The table lists the effective hole mass and band gap of 8 crystals that contain sulfur, calculated with SCAN in VASP. Before these calculations, each structure was relaxed with PBE+D3(BJ). The mean atomic mass requires no calculation beyond the formula.

```
crystal	hole mass (mₑ)	mean atomic mass (u)	band gap (eV)
MgAl2Se2S2 (R-3m)	1.031	43	2.9
MoS2 (P6_3/mmc)	0.671	53	0.9
MoSeS (Imm2)	0.789	69	0.8
NbSeSBr2 (Cm)	1.636	73	1.3
Nb2Se3SBr4 (Cm)	1.585	77	1.0
Ga4Te2SeS (Pm)	0.254	81	0.7
WMoSe2S2 (P-6m2)	0.725	84	1.0
In2SeS (P6_3mc)	0.243	85	0.9
```

Where the band gap is larger, the effective hole mass is usually larger too. Compare MoS2 and MoSeS: band gap 0.9 eV against 0.8 eV, effective hole mass 0.671 mₑ against 0.789 mₑ. Despite the larger band gap, MoS2 has the smaller effective hole mass. For NbSeSBr2 the effective hole mass is 1.636 mₑ, the largest effective hole mass listed. For In2SeS it is 0.243 mₑ, the smallest effective hole mass listed.